The table lists the densities of states at the Fermi level of 7 crystals of space group P3m1, calculated with r2SCAN in GPAW 26.7.0. The crystal structures come from a prior relaxation with PBEsol. The mean atomic mass column derives from the formula of each crystal, not from the calculations.

| crystal | DOS at the Fermi level (states/eV per atom) | mean atomic mass (u) |
|---|---|---|
| TaVWC3 | 0.46 | 75 |
| TaNbVC3 | 0.39 | 60 |
| TaNbC | 0.24 | 95 |
| InAgSe2 | 0.18 | 95 |
| VPbCO | 0.17 | 72 |
| AgInTe2 | 0.12 | 119 |
| AlGaAsN | 0.11 | 46 |

The highest density of states at the Fermi level belongs to TaVWC3 (0.46 states/eV per atom), the lowest to AlGaAsN (0.11 states/eV per atom). In this table, the density of states at the Fermi level and the mean atomic mass show no clear relation. Among the 3 crystals that contain tantalum, the mean density of states at the Fermi level is 0.36 states/eV per atom, against 0.14 states/eV per atom for all other entries.